Volume per atom and density results for crystals that contain hafnium

This record gives calculated volume per atom and density for 9 crystals that contain hafnium. The calculations were run in UPET with PET-OMAD-S+D3(BJ). The mean atomic mass listed was obtained from the formula of each crystal.

```
crystal,structure,mean atomic mass (u),volume per atom (Å³),density (g/cm³)
ZrHfO4,Cmmm,55.62,12.37,7.5
Zr2HfTiO8,Cmm2,44.73,11.84,6.3
Ba2HfTiO6,Fm-3m,59.70,13.13,7.5
HfTiSi4C6,P3m1,34.23,11.43,5.0
BaSrHf2O6,P4/mmm,67.79,13.79,8.2
HfO2,I4_1/amd,70.16,13.65,8.5
HfSi2O6,C222,36.74,16.75,3.6
Hf2SN2,P-3m1,83.41,13.60,10.2
HfTiO4,P2_12_12,48.39,10.92,7.4
```

As a rule, where the mean atomic mass was higher, the density was higher too. HfSi2O6 and HfTiSi4C6 went against this trend. HfSi2O6 had the higher mean atomic mass of the two (36.74 u against 34.23 u), yet its density was lower: 3.6 g/cm³ against 5.0 g/cm³. Volumes per atom were 16.75 Å³ for HfSi2O6 and 11.43 Å³ for HfTiSi4C6. Because density is mean atomic mass divided by volume per atom, this extra room made HfSi2O6 the less dense crystal despite its heavier atoms.